**Calculated density, net spin moment per atom and degree of spin polarisation near the Fermi level of crystals of three elements**

The table below lists the density, net spin moment per atom and degree of spin polarisation near the Fermi level of 10 crystals of three elements, as calculated with PBEsol in VASP.

```
crystal          structure  density (g/cm³)  net moment per atom (μB)  degree of spin polarisation (%)
Ni6AuHg              P-6m2           12.611                      0.30                             65.5
VPd4Ge               P-6m2           10.510                      0.29                             38.3
Al2FeIr            Heusler           10.041                      0.05                             25.2
LiTlCo2           P6_3/mmc            9.557                      0.66                             60.4
FePbO3    cubic perovskite            9.241                      0.68                              3.9
DyNiSb        half-Heusler            9.232                      1.65                             95.8
FeCo3Ni                 Cm            9.184                      1.59                             66.5
FeNiAs               P-62m            8.800                      0.45                             60.9
Mn3FeTe4             P-3m1            7.678                      1.53                              9.3
MnHO2                 Cmcm            4.225                      1.00                             97.7
```

In general, a higher density goes together with a smaller net spin moment per atom in this set, although the relation is not strict. DyNiSb and MnHO2 illustrate that the relation is not strict: DyNiSb has the higher density of the two (9.232 g/cm³ against 4.225 g/cm³), yet the larger net spin moment per atom (1.65 μB against 1.00 μB). A similar density does not imply a similar net spin moment per atom: FePbO3 and DyNiSb, at 9.241 g/cm³ and 9.232 g/cm³, have net spin moment per atom values of 0.68 μB and 1.65 μB. The highest density in the table belongs to Ni6AuHg (12.611 g/cm³), the lowest to MnHO2 (4.225 g/cm³).